### Elastic constant C44, band gap and elastic constant C13 in crystals of space group P3m1

The table lists the elastic constant C44, band gap and elastic constant C13 of 6 crystals of space group P3m1, all calculated with PBE in VASP.

| crystal | C44 (GPa) | band gap (eV) | C13 (GPa) |
|---|---|---|---|
| TiAlCu | 40.00 | 0.00 | 69.43 |
| Al3AsPN | 39.12 | 0.00 | 52.00 |
| CaTiSeO2 | 59.34 | 0.66 | 69.44 |
| Zn3CdTe4 | 15.84 | 0.76 | 23.28 |
| YAlP2 | 1.04 | 1.35 | 48.01 |
| Mg4TeSe2S | 13.46 | 1.58 | 30.88 |

Splitting the table, we find a mean band gap of 0.45 eV among the 3 crystals that contain aluminium and 1.00 eV among the remaining ones. On the whole, the crystals with the higher elastic constant C44 have the smaller band gap. CaTiSeO2 and Al3AsPN break the tendency. The elastic constant C44 is higher for CaTiSeO2 (59.34 GPa, against 39.12 GPa), while the band gap is larger for CaTiSeO2 (0.66 eV, against 0.00 eV). With PBE, calculated band gaps usually fall below the measured ones.